The Young's modulus, bulk modulus and maximum zone-centre phonon frequency without LO shift of 11 crystals of space group Immm that contain oxygen were calculated with MACE-MPA-0 in MACE and are listed below.

| crystal | Young's modulus (GPa) | bulk modulus (GPa) | max. phonon at Γ, no LO shift (cm⁻¹) |
|---|---|---|---|
| Ca2ZnO3 | 111 | 117.2 | 448 |
| Ir3WO8 | 218 | 257.5 | 659 |
| TiSi2SnO8 | 338 | 225.9 | 843 |
| La3Si2N3O4 | 244 | 169.2 | 902 |
| Mg4ZnO5 | 246 | 152.7 | 564 |
| ZnCd2O3 | 127 | 136.4 | 408 |
| CrReO4 | 230 | 208.0 | 817 |
| La3Ge2N3O4 | 202 | 156.2 | 768 |
| La3Sn2N3O4 | 164 | 149.8 | 763 |
| Si3SnO8 | 375 | 248.1 | 910 |
| SiSn3O8 | 234 | 188.4 | 772 |

Maximum zone-centre phonon frequency without LO shift and Young's modulus mostly rise together: a higher maximum zone-centre phonon frequency without LO shift usually means a higher Young's modulus. An exception: the maximum zone-centre phonon frequency without LO shift of CrReO4 is higher than that of Mg4ZnO5 (817 cm⁻¹ against 564 cm⁻¹), but its Young's modulus is lower (230 GPa against 246 GPa). In the series La3Si2N3O4 244 GPa, La3Ge2N3O4 202 GPa, La3Sn2N3O4 164 GPa, one element moves down its group, and the Young's modulus falls at each step.